# Table of density of states near the Fermi level, degree of spin polarisation near the Fermi level and net spin moment per atom for crystals that contain indium

The table lists density of states near the Fermi level, degree of spin polarisation near the Fermi level and net spin moment per atom for 8 crystals that contain indium, calculated with LAK in VASP. Structures were relaxed beforehand with PBEsol.

```
crystal,DOS within 0.2 eV of the Fermi level (states/eV per atom),degree of spin polarisation (%),net moment per atom (μB)
GdScIn (P6_3/mmc),0.859,87,2.67
InCo3NiCu3 (P-6m2),0.704,64,0.75
In2CoCu (P4/mmm),0.386,46,0.26
GdIn5Rh (P4/mmm),0.268,3,1.01
SmIn5Rh (P4/mmm),0.768,62,0.82
Cr2InCuSe6 (R3),0.374,60,0.43
In8CdFe (C222),0.428,19,0.20
InFe2P (P2_1),0.398,15,1.01
```

GdScIn has the highest density of states near the Fermi level in the table (0.859 states/eV per atom), and GdIn5Rh has the lowest density of states near the Fermi level (0.268 states/eV per atom). Crystals with a higher density of states near the Fermi level tend to have a higher degree of spin polarisation near the Fermi level. Not every pair fits. Although the density of states near the Fermi level of In8CdFe is higher than that of Cr2InCuSe6 (0.428 states/eV per atom, 0.374 states/eV per atom), its degree of spin polarisation near the Fermi level, 19 %, is lower than the 60 % of Cr2InCuSe6.